### Product of resistivity and mean free path, volume per atom and Drude plasma energy calculated for crystals of space group Imm2

Using the unnamed code, the product of resistivity and mean free path, volume per atom and Drude plasma energy of the 6 crystals of space group Imm2 collected in this table were computed with PBEsol.

\begin{tabular}{lrrr}
\hline
crystal & resistivity × mean free path (×10⁻¹⁶ Ω m²) & volume per atom (Å³) & Drude plasma energy (eV) \\
\hline
Ti2VMoN2 & 14.9 & 11.7 & 2.971 \\
HfTaVC3 & 10.6 & 10.7 & 5.080 \\
TaWN2 & 10.3 & 10.3 & 5.365 \\
NbWC2 & 9.7 & 10.8 & 4.579 \\
TiTaWC3 & 8.1 & 10.3 & 6.625 \\
WMoN2 & 6.0 & 10.0 & 7.346 \\
\hline
\end{tabular}

There is a general tendency for the volume per atom to be smaller where the Drude plasma energy is higher. Across the table, the volume per atom ranges from 10.0 Å³ for WMoN2 to 11.7 Å³ for Ti2VMoN2.